Below are formation energy and volume per atom for 9 crystals that contain nickel, as obtained from calculations with PBEsol in VASP 6.6.1.

| crystal | structure | formation energy (eV/atom) | volume per atom (Å³) |
|---|---|---|---|
| FeCo4Ni | P3m1 | 0.0154 | 10.462 |
| Al6CoNi | P-6m2 | −0.3506 | 13.946 |
| Al5Ni | C2/m | −0.1491 | 14.642 |
| VNiPt | P4/nmm | 0.1620 | 14.458 |
| NiRuSi | P-62m | −0.4024 | 12.032 |
| Ti3Ni5 | Im-3m | −0.3151 | 12.224 |
| ZrNiGe | P6_3mc | −0.8499 | 15.530 |
| AlNiPt | I4mm | −0.6467 | 12.798 |
| Ni3AuSn4 | P2/m | −0.2841 | 18.034 |

In this table, formation energy and volume per atom appear unrelated. The highest formation energy in the table belongs to VNiPt (0.1620 eV/atom), the lowest to ZrNiGe (−0.8499 eV/atom).